### Platinum-doped crystals and their change in volume per atom and gap between filled and empty levels

We report the change in volume per atom and gap between filled and empty levels of 14 platinum-doped crystals. The values were obtained from r2SCAN+rVV10 calculations in the unnamed plane-wave code.

<table>
<tr><th>crystal</th><th>crystal structure</th><th>defect</th><th>change in volume (%)</th><th>gap between filled and empty levels (eV)</th></tr>
<tr><td>NiSnF6</td><td>R-3</td><td>Pt-doped, cell of 32 atoms</td><td>-1.8</td><td>2.2</td></tr>
<tr><td>GeO2</td><td>P4_2/mnm</td><td>Pt-doped, cell of 24 atoms</td><td>2.3</td><td>2.2</td></tr>
<tr><td>SnS2</td><td>CdI2 type</td><td>Pt-doped, cell of 27 atoms</td><td>-1.3</td><td>1.9</td></tr>
<tr><td>HfS2</td><td>CdI2 type</td><td>Pt-doped, cell of 27 atoms</td><td>-1.3</td><td>1.4</td></tr>
<tr><td>HfSe2</td><td>CdI2 type</td><td>Pt-doped, cell of 27 atoms</td><td>-0.9</td><td>0.8</td></tr>
<tr><td>GaN</td><td>zinc blende</td><td>Pt-doped, cell of 54 atoms</td><td>0.9</td><td>0.7</td></tr>
<tr><td>ZnO</td><td>wurtzite</td><td>Pt-doped, cell of 36 atoms</td><td>1.0</td><td>0.6</td></tr>
<tr><td>Zr3Ni3Sb4</td><td>I-43d</td><td>Pt-doped, cell of 40 atoms</td><td>1.1</td><td>0.5</td></tr>
<tr><td>MoSe2</td><td>P6_3/mmc</td><td>Pt-doped, cell of 24 atoms</td><td>1.8</td><td>0.2</td></tr>
<tr><td>Ge</td><td>diamond</td><td>Pt-doped, cell of 32 atoms</td><td>0.0</td><td>0.0</td></tr>
<tr><td>PbTe</td><td>rock salt</td><td>Pt-doped, cell of 32 atoms</td><td>-2.7</td><td>0.0</td></tr>
<tr><td>LiNbO3</td><td>R3c</td><td>Pt-doped, cell of 70 atoms</td><td>1.3</td><td>0.0</td></tr>
<tr><td>WSi2</td><td>P6_222</td><td>Pt-doped, cell of 27 atoms</td><td>1.7</td><td>0.0</td></tr>
<tr><td>HgS</td><td>zinc blende</td><td>Pt-doped, cell of 32 atoms</td><td>-1.4</td><td>0.0</td></tr>
</table>

- No consistent trend connects the gap between filled and empty levels with the change in volume per atom in this table.
- Separating the 3 crystals that contain oxygen from the rest gives mean change in volume per atom values of 1.5 % and -0.4 %, respectively.
- Pt-doped GeO2 shows the largest change in volume per atom, 2.3 %. At the other end, Pt-doped PbTe has the smallest change in volume per atom, -2.7 %.